### Calculated density and volume per atom for crystals that contain nitrogen

The table lists density and volume per atom for 11 crystals that contain nitrogen, calculated with PBE+D3(BJ) in Quantum ESPRESSO 7.5. The mean atomic mass follows directly from the formula and is not a calculated value.

```
crystal,structure,density (g/cm³),mean atomic mass (u),volume per atom (Å³)
CdTe3N,C2/m,6.91,101.84,24.484
ZnSnN2,R3m,6.42,53.03,13.708
GaN,wurtzite,6.03,41.87,11.532
GaAlN2,P-4m2,4.71,31.18,10.984
AlGaP2N4,Pmm2,4.04,26.84,11.033
Al2B2AsPN2,P-6m2,2.99,26.19,14.549
Al2GaBN4,Cm,4.17,23.82,9.473
AlGa2B3N6,P3m1,3.93,23.57,9.953
AlB3AsN3,P3m1,4.20,22.04,8.722
Al3B5N8,Pm,2.63,15.44,9.738
AlB2N3,P-3m1,2.32,15.10,10.790
```

The mean atomic mass and the density tend to rise together, with some exceptions. Not every pair follows this. For Al2B2AsPN2 the mean atomic mass is 26.19 u, for AlB3AsN3 it is 22.04 u, yet the density of Al2B2AsPN2, at 2.99 g/cm³, is lower than the 4.20 g/cm³ of AlB3AsN3. The lower density of Al2B2AsPN2 comes entirely from the room its atoms take up (14.549 Å³ each, against 8.722 Å³ for AlB3AsN3). Its atoms are heavier, which works the other way but not by enough. The density is highest for CdTe3N and lowest for AlB2N3, at 6.91 g/cm³ and 2.32 g/cm³. The 8 crystals that contain aluminium have a mean density of 3.62 g/cm³. The others average 6.45 g/cm³.